**Table of density, density of states near the Fermi level and volume per atom for crystals that contain copper**

For 12 crystals that contain copper, the table shows the density, density of states near the Fermi level and volume per atom. These were obtained from WC calculations in SIESTA.

| crystal | density (g/cm³) | DOS within 0.2 eV of the Fermi level (states/eV per atom) | volume per atom (Å³) |
|---|---|---|---|
| CuAgPdSb (F-43m) | 9.9 | 0.28 | 16.676 |
| InCu3O2 (R-3m) | 6.1 | 0.08 | 15.434 |
| Cu2SeS (P3m1) | 5.3 | 0.75 | 18.683 |
| CuSO4 (F-43m) | 2.2 | 0.98 | 20.373 |
| LaGa3Cu (I4mm) | 7.3 | 0.31 | 18.780 |
| CoCu (CsCl type) | 9.3 | 0.85 | 10.968 |
| In4CuAu (P4/mmm) | 8.9 | 0.34 | 22.373 |
| CoCu (WC type) | 9.3 | 1.03 | 10.944 |
| ZnNiCu2 (P4/mmm) | 9.1 | 0.27 | 11.418 |
| Cu3AuAs2 (P-4m2) | 9.7 | 0.36 | 15.310 |
| MgCu2SeS2 (I-4m2) | 4.1 | 0.62 | 20.058 |
| NiCuSn (P3m1) | 8.2 | 0.54 | 16.206 |

At the top of the range in density of states near the Fermi level stands CoCu (WC type), with 1.03 states/eV per atom. At the bottom stands InCu3O2, with 0.08 states/eV per atom. No clear link between the density of states near the Fermi level and the density can be seen here. Among the crystals, 3 contain sulfur. Their mean density of states near the Fermi level is 0.78 states/eV per atom, against 0.45 states/eV per atom for the rest.